Outward shift of the neighbours, maximum shift of a host atom and defect formation energy for a set of aluminium vacancies

The table lists the outward shift of the neighbours, maximum shift of a host atom and defect formation energy of 14 aluminium vacancies, calculated with SevenNet-l3i5 in SevenNet 0.13.0.

\begin{tabular}{lrrrrr}
\hline
crystal & crystal structure & defect & mean outward shift of neighbours (Å) & max. shift of a host atom (Å) & defect formation energy (eV) \\
\hline
Al4PN3 & Pm & Al vacancy (site 4 of 4), +1.5\% biaxial strain in the (001) plane, cell of 31 atoms & 0.4 & 0.5 & 4.17 \\
Al3Sb2As & P3m1 & Al vacancy (site 3 of 6), cell of 47 atoms & -0.3 & 0.3 & 1.54 \\
Sc2AlInO6 & R3 & Al vacancy, cell of 39 atoms & 0.3 & 0.3 & 10.64 \\
Al2AsP & R3m & Al vacancy (next to 1 As and 3 P), cell of 27 atoms & -0.2 & 0.3 & 3.21 \\
Al4InP5 & R3m & Al vacancy (site 1 of 4), cell of 29 atoms & -0.2 & 0.3 & 3.85 \\
Al2Ga3As5 & R3m & Al vacancy (site 2 of 2), cell of 39 atoms & -0.3 & 0.3 & 2.47 \\
Al4Ga & C2/m & Al vacancy (next to 9 Al and 3 Ga), cell of 34 atoms & -0.1 & 0.3 & 0.29 \\
GaAlN2 & P3m1 & Al vacancy (site 2 of 3), cell of 47 atoms & 0.2 & 0.3 & 8.74 \\
Al3GaSb4 & P-43m & Al vacancy, cell of 31 atoms & -0.2 & 0.2 & 1.18 \\
AlInO3 & R3c & Al vacancy, cell of 39 atoms & 0.2 & 0.2 & 11.13 \\
AlAs & zinc blende & Al vacancy, cell of 53 atoms & -0.2 & 0.2 & 1.15 \\
Sc3Al2InN6 & P3m1 & Al vacancy (site 2 of 2), cell of 47 atoms & 0.2 & 0.2 & 6.04 \\
AlF3 & R-3c & Al vacancy, cell of 31 atoms & 0.1 & 0.1 & 17.44 \\
AlFe3 & Cu3Au type & Al vacancy, cell of 31 atoms & 0.0 & 0.0 & 1.90 \\
\hline
\end{tabular}

The defect formation energy and the outward shift of the neighbours generally rise together across the table. The tendency does not hold for the Al vacancy in Al2Ga3As5 and the Al vacancy in Al4Ga. Although the Al vacancy in Al2Ga3As5 has the higher defect formation energy, 2.47 eV compared with 0.29 eV, its outward shift of the neighbours of -0.3 Å is smaller than the -0.1 Å of the Al vacancy in Al4Ga. The defect formation energy ranges from 0.29 eV for the Al vacancy in Al4Ga to 17.44 eV for the Al vacancy in AlF3.